This table holds outward shift of the neighbours and maximum shift of a host atom of 12 arsenic vacancies, all worked out by calculation in SevenNet 0.13.0 with SevenNet-l3i5.

| crystal | crystal structure | defect | mean outward shift of neighbours (Å) | max. shift of a host atom (Å) |
|---|---|---|---|---|
| GaIn3As3P | Amm2 | As vacancy (next to 2 Ga and 2 In), cell of 31 atoms | 0.011 | 0.2 |
| LiGaAsI | R3m | As vacancy, cell of 27 atoms | 0.007 | 0.3 |
| GaAs | zinc blende | As vacancy, cell of 31 atoms | −0.032 | 0.0 |
| Ga6As5P | P3m1 | As vacancy (site 2 of 5), cell of 35 atoms | −0.037 | 0.1 |
| Al2Ga3InAs6 | P3m1 | As vacancy (site 4 of 6), cell of 35 atoms | −0.155 | 0.7 |
| Al2Ga3As5 | R3m | As vacancy (site 3 of 5), cell of 39 atoms | −0.203 | 0.8 |
| Al2AsP | P3m1 | As vacancy, cell of 35 atoms | −0.217 | 0.4 |
| AlIn6As7 | I-4m2 | As vacancy (site 2 of 4), cell of 27 atoms | −0.294 | 1.1 |
| Cd3As2 | P4_2/nmc | As vacancy (site 1 of 3), cell of 39 atoms | −0.297 | 0.6 |
| GaIn3As2P2 | P3m1 | As vacancy (next to 1 Ga and 3 In), cell of 31 atoms | −0.346 | 0.5 |
| Ga3B4As7 | R3m | As vacancy (site 5 of 7), cell of 41 atoms | −0.383 | 0.5 |
| GaInBiAs | R3m | As vacancy, cell of 27 atoms | −0.489 | 1.3 |

Crystals with a larger outward shift of the neighbours mostly have a smaller maximum shift of a host atom. The As vacancy in Al2Ga3As5 goes against this. Its outward shift of the neighbours is larger than that of the As vacancy in GaIn3As2P2 (−0.203 Å against −0.346 Å), yet its maximum shift of a host atom is larger (0.8 Å against 0.5 Å).

The same holds for the As vacancy in AlIn6As7 compared with the As vacancy in Ga3B4As7. The outward shift of the neighbours of the As vacancy in AlIn6As7, −0.294 Å, is larger than the −0.383 Å of the As vacancy in Ga3B4As7, yet its maximum shift of a host atom, 1.1 Å, is larger than 0.5 Å. Taking the 5 crystals that contain indium, the maximum shift of a host atom averages 0.8 Å, against 0.4 Å for the remainder.